Change in volume per atom and maximum gap near the Fermi level calculated for point defects in crystals that contain phosphorus

The values in the table were obtained from PBEsol calculations in VASP 6.6.1 and cover the change in volume per atom and maximum gap near the Fermi level of 12 point defects in crystals that contain phosphorus.

| crystal | crystal structure | defect | change in volume (%) | max. gap near the Fermi level (eV) |
|---|---|---|---|---|
| HfPN3 | Amm2 | Si-doped, cell of 30 atoms | 1.0 | 1.00 |
| CdP2 | Pna2_1 | Ge-doped, cell of 24 atoms | 1.3 | 0.95 |
| AlGa2P3 | P3m1 | Sn-doped, cell of 24 atoms | 2.0 | 1.25 |
| KAg2PS4 | I-42m | 25% Mg | -0.6 | 1.18 |
| Al3Sb2P | I-4m2 | Ge-doped, cell of 30 atoms | 0.9 | 0.80 |
| Al2GaP3 | P3m1 | 11.1% Ge | -0.1 | 1.43 |
| LiCrPBr | P3m1 | Te-doped, cell of 36 atoms | 0.7 | 0.26 |
| GaP | I-4m2 | 6.25% Zn, +1.5% biaxial strain in the (001) plane | -0.3 | 1.17 |
| Na3AlP2 | Ibam | 25% Te | 10.1 | 1.28 |
| AlP | zinc blende | 6.25% Br | 1.0 | 1.03 |
| AlGa3P4 | P-4m2 | 8.33% Zn | -0.2 | 1.37 |
| Ga2In2AsP3 | Pm | 25% Cd | 2.4 | 0.41 |

Of the crystals in the table, Na3AlP2 with 25% Te had the largest change in volume per atom, at 10.1 %, and KAg2PS4 with 25% Mg the smallest change in volume per atom, at -0.6 %. In this table, the maximum gap near the Fermi level and the change in volume per atom showed no clear relation.